The numbers in this table are calculated, not measured: Poisson's ratio, elastic constant C12, minimum optical phonon frequency and elastic constant C13 for 7 crystals of two elements, from PET-OMAD-S runs in UPET.

```
crystal            Poisson's ratio  C12 (GPa)  min. optical phonon at Γ (cm⁻¹)  C13 (GPa)
Si5Ge (P3m1)                  0.26       52.1                               77      43.48
P2Se (I4_1/amd)               0.22       28.6                              −40      62.80
CuAu (P4/mmm)                 0.38      131.8                              145     140.92
Ga6As (R-3m)                  0.29       33.9                               51      25.68
YB2 (P6/mmm)                  0.15       50.5                              349      78.29
NbMo2 (CdI2 type)             0.35      166.0                              190     187.65
TiS (WC type)                 0.19       66.1                              361      88.24
```

NbMo2 comes out with the highest elastic constant C13, 187.65 GPa. The lowest elastic constant C13 belongs to Ga6As, at 25.68 GPa. There is a general tendency for a higher elastic constant C13 to come with a higher elastic constant C12. Not every pair follows it. For P2Se the elastic constant C13 is 62.80 GPa and for Si5Ge it is 43.48 GPa, but the elastic constant C12 of P2Se (28.6 GPa) is lower than that of Si5Ge (52.1 GPa). Phonon frequencies are listed below. Negative values are how imaginary frequencies are written here, and they mean this form of the structure isn't stable.